The following data cover 11 point defects in crystals that contain bismuth. For each crystal they give the distance to the site's neighbours, substitution energy and change in volume per atom, calculated with PBE+D3(BJ) in GPAW.

\begin{tabular}{lrrrrr}
\hline
crystal & crystal structure & defect & mean distance to neighbours (Å) & substitution energy (eV) & change in volume (\%) \\
\hline
VBiS4 & P-6m2 & Pb-doped, cell of 24 atoms & 2.688 & 0.244 & -4.13 \\
BiSBr & Pnma & Hf-doped, cell of 24 atoms & 2.681 & -1.622 & -3.14 \\
BiSb3Te6 & R3m & As-doped, cell of 30 atoms & 2.770 & 0.588 & -1.93 \\
Bi2Sb2Te5S & Cm & Mg-doped, cell of 30 atoms & 2.969 & -0.920 & -1.32 \\
Bi2Sb2Te5Se & Cm & Sn-doped, cell of 30 atoms & 3.104 & 0.056 & -0.97 \\
Bi4Se3 & R-3m & S-doped, cell of 28 atoms & 2.786 & -0.067 & -0.60 \\
BiSI & Pnma & Cl-doped, cell of 24 atoms & 2.891 & 0.298 & 0.09 \\
BiTe & P-3m1 & Pb-doped, cell of 36 atoms & 3.200 & -0.117 & 0.23 \\
BiSbTe2Se & R3m & Br-doped, cell of 30 atoms & 3.069 & -0.281 & 0.39 \\
In2BiSbTe6 & Cm & Pb-doped, cell of 30 atoms & 3.140 & 0.304 & 0.41 \\
Bi4Te3S3 & R3m & Se-doped, cell of 30 atoms & 3.043 & 0.215 & 0.62 \\
\hline
\end{tabular}

At 3.200 Å, the distance to the site's neighbours of Pb-doped BiTe is the largest in the set. At 2.681 Å, that of Hf-doped BiSBr is the smallest. Where the distance to the site's neighbours is larger, the change in volume per atom is usually larger as well. One exception concerns Pb-doped BiTe and Se-doped Bi4Te3S3. Of the two, Pb-doped BiTe has the larger distance to the site's neighbours, at 3.200 Å compared with 3.043 Å. Its change in volume per atom of 0.23 % is nevertheless smaller than the 0.62 % found for Se-doped Bi4Te3S3. A mean distance to the site's neighbours of 3.042 Å is found for the 7 crystals that contain tellurium. The other crystals give a mean of 2.761 Å.